Logged here are 7 crystals that contain phosphorus with their densities of states near the Fermi level, computed at the r2SCAN level using Quantum ESPRESSO 7.5. The geometries used here come from an earlier relaxation with PBE+D3(BJ). Unlike the other columns, the mean atomic mass is not a computed quantity but follows from the formula.

| crystal | structure | mean atomic mass (u) | DOS within 0.2 eV of the Fermi level (states/eV per atom) |
|---|---|---|---|
| ReMoP2Br2 | P-6m2 | 84 | 0.6 |
| WMoP2Br2 | P-6m2 | 84 | 0.9 |
| WMoP2Cl2 | P-6m2 | 69 | 0.6 |
| NbPBr | P3m1 | 68 | 0.8 |
| AlBP2 | P-3m1 | 25 | 0.3 |
| AlPN2 | P-6m2 | 21 | 0.4 |
| AlB3PN3 | P3m1 | 17 | 0.1 |

The density of states near the Fermi level is highest for WMoP2Br2 (0.9 states/eV per atom) and lowest for AlB3PN3 (0.1 states/eV per atom). There is a general tendency in the table for a higher density of states near the Fermi level to go with a higher mean atomic mass, although it does not hold for every pair. It does not hold for NbPBr against ReMoP2Br2: density of states near the Fermi level 0.8 states/eV per atom against 0.6 states/eV per atom, but mean atomic mass 68 u against 84 u, so the mean atomic mass of NbPBr is lower.